# Table: work function, mean nearest-neighbour distance and density of states near the Fermi level of films that contain molybdenum

Below are the work function, mean nearest-neighbour distance and density of states near the Fermi level of 12 films that contain molybdenum. None of these values is measured: each was calculated with PBEsol, using Quantum ESPRESSO.

| crystal | crystal structure | film | work function (eV) | mean nearest-neighbour distance (Å) | DOS within 0.2 eV of the Fermi level (states/eV per atom) |
|---|---|---|---|---|---|
| MoP2(100) | C2/m | 14.7 Å | 4.7 | 2.3909 | 0.3 |
| VMoN2(10-10) | P-3m1 | 9.6 Å | 4.4 | 2.0212 | 0.5 |
| WMo2N3(11-20) | P-6m2 | 8.5 Å | 4.4 | 2.0981 | 0.6 |
| Mo3PC2(10-10) | – | 8 Å, P at the surface | 5.0 | 2.1697 | 0.6 |
| Mo3AsC2(10-10) | – | 8 Å, As at the surface | 5.0 | 2.1907 | 0.7 |
| Ru2W4Mo3(001) | – | 14 Å, Ru at the surface | 4.5 | 2.6309 | 0.7 |
| Ta2W2Mo(010) | Cm | 9.0 Å | 4.8 | 2.6810 | 0.8 |
| W11Mo2(001) | – | 8 Å, Mo at the surface | 4.4 | 2.5083 | 0.8 |
| W5Mo2(110) | C2/m | 8.6 Å | 4.6 | 2.6078 | 0.8 |
| TiNbMo2(010) | – | 9 Å, Nb at the surface | 4.8 | 2.6453 | 1.0 |
| Nb2Mo3(001) | – | 8 Å, Nb at the surface | 3.9 | 2.6924 | 1.1 |
| W2Mo5(001) | C2/m | 5.2 Å | 4.0 | 2.5526 | 1.1 |

The mean nearest-neighbour distance and the density of states near the Fermi level broadly move together. A crystal with a larger mean nearest-neighbour distance will usually have a higher density of states near the Fermi level, though not always. Ta2W2Mo(010) and W2Mo5(001) go against this tendency. The mean nearest-neighbour distance is larger for Ta2W2Mo(010) (2.6810 Å) than for W2Mo5(001) (2.5526 Å), whereas the density of states near the Fermi level of Ta2W2Mo(010), 0.8 states/eV per atom, is lower than that of W2Mo5(001), 1.1 states/eV per atom.